Calculated band gap, effective electron mass and volume per atom are tabulated for 7 crystals that contain bromine. Calculations were done with PBE+D3(BJ) in VASP. The mean atomic mass is given by the chemical formula alone and was not calculated.

| crystal | band gap (eV) | electron mass (mₑ) | volume per atom (Å³) | mean atomic mass (u) |
|---|---|---|---|---|
| RbAlPBr (Cc) | 2.08 | 0.30 | 31.0 | 56 |
| BiSb3S4Br4 (Pm) | 1.59 | 0.38 | 26.3 | 85 |
| CdHg3Br8 (P-42m) | 1.49 | 0.26 | 33.2 | 113 |
| ZrBrN (R-3m) | 1.44 | 0.85 | 18.6 | 62 |
| GaAgBr4 (C2/m) | 1.03 | 0.35 | 26.8 | 83 |
| Ag3BrCl2 (P-6m2) | 0.72 | 0.23 | 22.0 | 79 |
| Ti2BrN2Cl (R3m) | 0.67 | 1.37 | 15.3 | 40 |

Of all entries, CdHg3Br8 has the largest volume per atom (33.2 Å³) and Ti2BrN2Cl the smallest (15.3 Å³). A larger band gap mostly goes with a larger volume per atom here. Against this trend, the volume per atom of RbAlPBr (31.0 Å³) is smaller than that of CdHg3Br8 (33.2 Å³), even though the band gap of RbAlPBr (2.08 eV) is larger than that of CdHg3Br8 (1.49 eV).